# Results for crystals that contain zirconium: mean nearest-neighbour distance, Drude plasma energy and density of states near the Fermi level

Listed are 8 crystals that contain zirconium with their mean nearest-neighbour distance, Drude plasma energy and density of states near the Fermi level, each calculated with PBE+D3(BJ) in VASP.

<table>
<tr><th>crystal</th><th>structure</th><th>mean nearest-neighbour distance (Å)</th><th>Drude plasma energy (eV)</th><th>DOS within 0.2 eV of the Fermi level (states/eV per atom)</th></tr>
<tr><td>ZrNbSe4</td><td>P-3m1</td><td>2.6404</td><td>2.92</td><td>0.47</td></tr>
<tr><td>ZrTaSe4</td><td>P-3m1</td><td>2.6469</td><td>3.24</td><td>0.43</td></tr>
<tr><td>ZrWTeSe3</td><td>P3m1</td><td>2.6478</td><td>2.34</td><td>0.51</td></tr>
<tr><td>ZrPtSe4</td><td>P-3m1</td><td>2.6020</td><td>1.57</td><td>0.18</td></tr>
<tr><td>ZrTeSe</td><td>P3m1</td><td>2.7504</td><td>2.25</td><td>0.26</td></tr>
<tr><td>ZrHfTe2Se2</td><td>Pm</td><td>2.7335</td><td>1.97</td><td>0.22</td></tr>
<tr><td>ZrMoTeS3</td><td>P3m1</td><td>2.5434</td><td>2.33</td><td>0.62</td></tr>
<tr><td>Zr2Te2SeS</td><td>P3m1</td><td>2.7261</td><td>2.12</td><td>0.23</td></tr>
</table>

Crystals with a higher density of states near the Fermi level tend to have a higher Drude plasma energy as well. A counterexample is ZrMoTeS3, whose density of states near the Fermi level of 0.62 states/eV per atom is higher than the 0.43 states/eV per atom of ZrTaSe4, while its Drude plasma energy, 2.33 eV, is lower than the 3.24 eV found for ZrTaSe4. The Drude plasma energy of ZrTaSe4, 3.24 eV, is the highest in the table, and that of ZrPtSe4, 1.57 eV, is the lowest.